For 10 point defects in crystals that contain silicon, the table gives the outward shift of the neighbours, maximum shift of a host atom and gap between filled and empty levels as calculated with PBE+D3(BJ) in VASP 6.6.1.

| crystal | crystal structure | defect | mean outward shift of neighbours (Å) | max. shift of a host atom (Å) | gap between filled and empty levels (eV) |
|---|---|---|---|---|---|
| SiSe2 | Ibam | Si vacancy, cell of 35 atoms | -0.396 | 0.746 | 1.247 |
| Si3As2O9 | P6_3/m | O vacancy (next to 1 As and 1 Si), cell of 27 atoms | -0.309 | 0.403 | 3.578 |
| ZnAl2SiO6 | P-3m1 | Si-on-Zn antisite, cell of 40 atoms | -0.264 | 0.346 | 0.000 |
| Be2SiGeAs4 | I-4 | Si vacancy, cell of 39 atoms | -0.240 | 0.246 | 0.000 |
| SiSnS4 | P-4m2 | Si-on-S antisite (next to 2 Si), cell of 24 atoms | -0.026 | 0.055 | 0.309 |
| SiSnSe2S2 | Pm | S vacancy (next to 1 Si and 2 Sn), cell of 23 atoms | 0.041 | 0.709 | 0.387 |
| MgSiO3 | R3c | Mg vacancy, cell of 39 atoms | 0.082 | 0.134 | 0.000 |
| MgAl2SiO6 | P-3m1 | Mg-on-Al antisite, cell of 40 atoms | 0.104 | 0.113 | 0.000 |
| Hg2SiO4 | Fddd | Hg vacancy, cell of 27 atoms | 0.150 | 0.247 | 0.000 |
| SiC | P6_3mc | Si vacancy (site 2 of 2), cell of 31 atoms | 0.235 | 0.295 | 0.338 |

The gap between filled and empty levels and the maximum shift of a host atom mostly rise together: crystals with a larger gap between filled and empty levels usually show a larger maximum shift of a host atom. The tendency does not hold for the Si-on-S antisite in SiSnS4 and the Si-on-Zn antisite in ZnAl2SiO6. Although the Si-on-S antisite in SiSnS4 has a larger gap between filled and empty levels (0.309 eV, compared with 0.000 eV), its maximum shift of a host atom is smaller: 0.055 Å against 0.346 Å.